Tabulated band gap and density for crystals of space group C2/c

Collected below are the band gap and density of 14 crystals of space group C2/c, obtained from PBEsol calculations carried out with VASP 6.6.1.

| crystal | band gap (eV) | density (g/cm³) |
|---|---|---|
| ZnBe2 | 0.00 | 4.645 |
| CdSn2TeSe2 | 0.00 | 6.590 |
| ZrTi2N3 | 0.00 | 6.205 |
| Zr2CN | 0.00 | 7.040 |
| Al5Cu6 | 0.00 | 5.473 |
| Cu6Sn5 | 0.00 | 8.461 |
| NaNiTe2 | 0.00 | 5.585 |
| PdP2 | 0.23 | 5.685 |
| SbS2 | 0.28 | 4.442 |
| Cu2GeO2 | 0.96 | 6.216 |
| CeSnO4 | 1.87 | 6.953 |
| Ge2SnO6 | 2.24 | 4.973 |
| MgGeO3 | 2.59 | 4.415 |
| Sr2ScTaO6 | 3.39 | 6.354 |

Across these crystals, density and band gap appear to vary independently of one another.